For 11 sheets that contain chlorine, the minimum direct gap, ionisation energy and mean nearest-neighbour distance given here were obtained from calculations with r2SCAN, performed in GPAW 26.7.0.

```
crystal	minimum direct gap (eV)	ionisation energy (eV)	mean nearest-neighbour distance (Å)
YCl3	5.60	8.767	2.64
CaCl2	6.66	8.586	2.75
InCl3	4.63	8.565	2.53
CdCl2	4.67	8.365	2.65
AlCl3	6.28	8.307	2.33
ZnCl2	5.39	8.192	2.46
BiCl3	3.76	8.007	2.74
FeCl3	1.56	7.893	2.39
PbCl2	4.10	7.575	2.92
GaTeCl	2.91	6.943	2.34
ZrCl2	0.77	4.749	2.62
```

In the present set, the mean nearest-neighbour distance offers no clear indication of the ionisation energy. YCl3 and ZrCl2 have nearly the same mean nearest-neighbour distance, 2.64 Å and 2.62 Å, yet their ionisation energies differ clearly, at 8.767 eV and 4.749 eV.